The rows hold 15 films that contain silicon. Their electron affinity, ionisation energy and band gap are calculated values, obtained with HSE06@PBE in GPAW. PBEsol was used for the relaxation that preceded these calculations.

```
crystal         crystal structure                               film  electron affinity (eV)  ionisation energy (eV)  band gap (eV)
SiO2(100)                P4_32_12                              7.6 Å                   1.823                    9.39            7.6
LaNbSi2O8(100)              I-4m2                              6.9 Å                   3.822                    8.36            4.5
SiC(10-10)                 P6_3mc                    5.3 Å, H-capped                   1.523                    5.73            4.2
ZnSiN2(100)                Pna2_1                             10.5 Å                   3.077                    6.56            3.5
Si3N4(0001)                     –              7 Å, N at the surface                   3.339                    6.68            3.3
ZnSiO3(100)                  C2/m                             17.6 Å                   4.414                    7.74            3.3
MgSiN2(110)                 I-42d                              4.9 Å                   2.661                    5.93            3.3
SrSiN2(010)                P2_1/c                             10.9 Å                   1.263                    4.45            3.2
Si2Ge(11-20)                P-3m1                    5.8 Å, H-capped                   3.048                    5.16            2.1
SiGe2Sn(110)                I-42d                    6.2 Å, H-capped                   3.060                    5.02            2.0
Si5Ge(11-20)                 P3m1                    7.7 Å, H-capped                   3.237                    5.08            1.8
ZrSiC2(11-20)              P6_3mc                              8.2 Å                   2.356                    4.01            1.7
Si4Br(111)                      –  13 Å, H-capped, Br at the surface                   4.197                    5.67            1.5
Si5Sn(010)                   Imm2                   17.8 Å, H-capped                   3.465                    4.60            1.1
Si2Ge2Cl(010)                   –  13 Å, H-capped, Cl at the surface                   5.024                    5.93            0.9
```

Ionisation energy and band gap go together, as a rule. A higher ionisation energy mostly comes with a larger band gap. Compare Si2Ge2Cl(010) with SrSiN2(010). The ionisation energy is 5.93 eV for Si2Ge2Cl(010) and 4.45 eV for SrSiN2(010). The band gap is 0.9 eV and 3.2 eV. So Si2Ge2Cl(010) has the higher ionisation energy and yet the smaller band gap.

The ionisation energy of SiC(10-10) is 5.73 eV, that of Si4Br(111) is 5.67 eV, nearly the same. The band gap is 4.2 eV for SiC(10-10) but 1.5 eV for Si4Br(111). The mean band gap is 5.1 eV for the 3 crystals that contain oxygen, and 2.4 eV for the rest. No crystal in the table exceeds SiO2(100) in band gap, at 7.6 eV. None falls below Si2Ge2Cl(010), at 0.9 eV.